Computed ionisation energy, band gap and electron affinity for films with (110) faces

What follows are the calculated ionisation energy, band gap and electron affinity of 14 films with (110) faces. The method was HSE06, and the program was VASP. The geometries used here were relaxed in advance with r2SCAN.

| crystal | crystal structure | film | ionisation energy (eV) | band gap (eV) | electron affinity (eV) |
|---|---|---|---|---|---|
| CdPb4Te5(110) | I4/m | 7.1 Å | 4.70 | 1.464 | 3.24 |
| NaI(110) | rock salt | 11.3 Å | 6.30 | 4.165 | 2.13 |
| AuO(110) | P2_1/c | 10.9 Å | 6.94 | 0.516 | 6.42 |
| ScN(110) | zinc blende | 10.3 Å | 4.18 | 2.404 | 1.77 |
| MgScGa(110) | half-Heusler | 6.8 Å | 4.06 | 0.178 | 3.88 |
| Mg2Si(110) | antifluorite | 6.7 Å | 4.26 | 0.294 | 3.97 |
| CuBr(110) | zinc blende | 8.1 Å | 6.23 | 2.892 | 3.34 |
| CuSi2N3(110) | Cmc2_1 | 9.5 Å | 5.50 | 3.505 | 2.00 |
| SnPbTe2(110) | P4/mmm | 6.4 Å | 4.48 | 1.251 | 3.23 |
| InAs(110) | zinc blende | 4.3 Å | 5.49 | 2.211 | 3.28 |
| HgS(110) | zinc blende | 10.4 Å | 6.10 | 1.338 | 4.76 |
| HgTe(110) | zinc blende | 6.9 Å | 5.33 | 1.373 | 3.96 |
| Ag2O3(110) | Fdd2 | 12.1 Å | 7.04 | 0.899 | 6.14 |
| SnTe(110) | rock salt | 4.5 Å | 4.90 | 1.359 | 3.54 |

As a rule, the band gap is smaller where the electron affinity is larger. CuBr(110) and SnPbTe2(110) break the pattern. The electron affinity of CuBr(110), 3.34 eV, is larger than the 3.23 eV of SnPbTe2(110). Even so, its band gap is larger: 2.892 eV against 1.251 eV. AuO(110) has the largest electron affinity in the table. The smallest belongs to ScN(110).